### Reading a table of formation energy and band gap for crystals of space group Imm2 that contain oxygen

Each row of the table is one of 11 crystals of space group Imm2 that contain oxygen, and the columns give the formation energy and band gap. These values were obtained by calculation with r2SCAN in the unnamed code.

| crystal | formation energy (eV/atom) | band gap (eV) |
|---|---|---|
| SrHf2PbO6 | -3.20 | 3.98 |
| SrHfGa2O6 | -2.71 | 3.84 |
| CaHf2PbO6 | -3.18 | 3.83 |
| HfSi2SnO8 | -2.68 | 3.72 |
| Hf2SiSnO8 | -2.94 | 3.26 |
| TiSiGeSnO8 | -2.39 | 2.33 |
| GeSnO4 | -1.79 | 1.86 |
| SiGeSnPbO8 | -1.74 | 1.21 |
| BaSrPb2O6 | -1.91 | 0.49 |
| NbIrRu2O8 | -1.56 | 0.00 |
| Ba3In2Te3O3 | -1.60 | 0.00 |

Sort the rows by formation energy and the band gap mostly drops as you go, so a higher formation energy usually means a smaller band gap. Not every pair follows this rule. SrHfGa2O6 has a higher formation energy than CaHf2PbO6 (-2.71 eV/atom against -3.18 eV/atom), yet its band gap is larger: 3.84 eV against 3.83 eV. A mean band gap of 3.73 eV for the 5 crystals that contain hafnium stands against 0.98 eV for all the others.